**Crystals of space group Amm2 that contain germanium and their calculated density, volume per atom and formation energy**

For 11 crystals of space group Amm2 that contain germanium, the density, volume per atom and formation energy listed in the table are results of calculations carried out with GPAW at the LDA level. The mean atomic mass given in the table is not a calculated result but follows directly from the chemical formula.

```
crystal     density (g/cm³)  volume per atom (Å³)  formation energy (eV/atom)  mean atomic mass (u)
Si7Ge                   2.8                20.037                      0.0063                 33.65
TaWSi2Ge2              10.9                14.356                     -0.2898                 94.37
WMoSi2Ge2               9.6                13.849                     -0.3021                 80.20
TiTaGe2                 9.9                15.729                     -0.3701                 93.52
BaSrCu2Ge6              6.7                19.484                     -0.4085                 78.78
PdPt5Ge3               16.2                14.758                     -0.4103                144.41
Pd2Pt4Ge3              15.3                14.637                     -0.4418                134.56
HfTiGe2                 9.4                16.452                     -0.5438                 92.90
Pd5PtGe3               12.1                14.408                     -0.5462                105.01
ZrTiGe2                 7.1                16.642                     -0.6127                 71.09
TiGeO3                  4.8                11.587                     -2.4918                 33.70
```

Knowing the formation energy of a crystal in this set says little about its volume per atom, since the two vary without any evident pattern. TiGeO3 has the lowest formation energy in the table, -2.4918 eV/atom, whereas that of Si7Ge, 0.0063 eV/atom, is the highest.

Calculations with LDA generally underestimate volumes slightly, which leads to densities slightly above the measured ones.